### Ionisation energy, surface energy, band gap and mean nearest-neighbour distance computed for films with (110) faces

The data set contains 9 films with (110) faces. For each, the ionisation energy, surface energy, band gap and mean nearest-neighbour distance were calculated with AM05, using SIESTA 5.4.2.

| crystal | crystal structure | film | ionisation energy (eV) | surface energy (J/m²) | band gap (eV) | mean nearest-neighbour distance (Å) |
|---|---|---|---|---|---|---|
| BaO(110) | rock salt | 5.9 Å | 1.703 | 1.13 | 1.0 | 2.664 |
| ZrNF(110) | half-Heusler | 9.1 Å | 4.587 | 1.02 | 2.8 | 2.148 |
| ZnSnSb2(110) | I-42d | 4.4 Å | 4.702 | 0.44 | 0.6 | 2.687 |
| GaAs(110) | zinc blende | 4.0 Å | 5.094 | 0.51 | 1.7 | 2.418 |
| InN(110) | zinc blende | 16.1 Å | 5.124 | 1.36 | 0.3 | 2.153 |
| NaBr(110) | rock salt | 12.6 Å | 5.748 | 0.27 | 3.9 | 2.925 |
| HfO2(110) | I4_1/amd | 7.1 Å | 5.766 | 1.81 | 3.5 | 1.980 |
| ZnCl2(110) | I-42d | 8.3 Å | 7.528 | 0.25 | 3.9 | 2.233 |
| MgF2(110) | rutile | 9.8 Å | 8.399 | 0.69 | 5.7 | 1.978 |

- A larger band gap goes, for most of the crystals, with a higher ionisation energy.
- The tendency does not hold for ZrNF(110) and InN(110). Although the band gap of ZrNF(110) is larger (2.8 eV compared with 0.3 eV), its ionisation energy, 4.587 eV, is lower than that of InN(110), 5.124 eV.
- Values of the band gap lie between 0.3 eV, for InN(110), and 5.7 eV, for MgF2(110).